Calculated density of states near the Fermi level, work function and maximum atomic spin moment across films that contain nickel

Covered here: 6 films that contain nickel, each with its density of states near the Fermi level, work function and maximum atomic spin moment as calculated by PBE in SIESTA 5.4.2. Structures used here were relaxed beforehand with LDA.

```
crystal          crystal structure                     film  DOS within 0.2 eV of the Fermi level (states/eV per atom)  work function (eV)  max. spin moment of an atom (μB)
CdNiO2(11-20)                 P3m1                    8.1 Å                                                        0.5                4.13                              1.58
Fe3NiB2(110)                  Fmm2                    3.5 Å                                                        0.7                4.23                              2.45
MnNiP(010)                    Pnma                    6.9 Å                                                        0.8                4.37                              2.60
FeCoNiPt(110)                 P4mm                    5.5 Å                                                        1.1                4.70                              3.11
Fe2CoNi(110)                P4/mmm                    5.1 Å                                                        1.1                4.40                              2.86
Ni2CuPt2Ir(001)                  –  12 Å, Ir at the surface                                                        1.4                5.37                              0.51
```

Comparing maximum atomic spin moment with work function across the entries reveals no clear pattern. Values of maximum atomic spin moment range from 0.51 μB for Ni2CuPt2Ir(001) up to 3.11 μB for FeCoNiPt(110).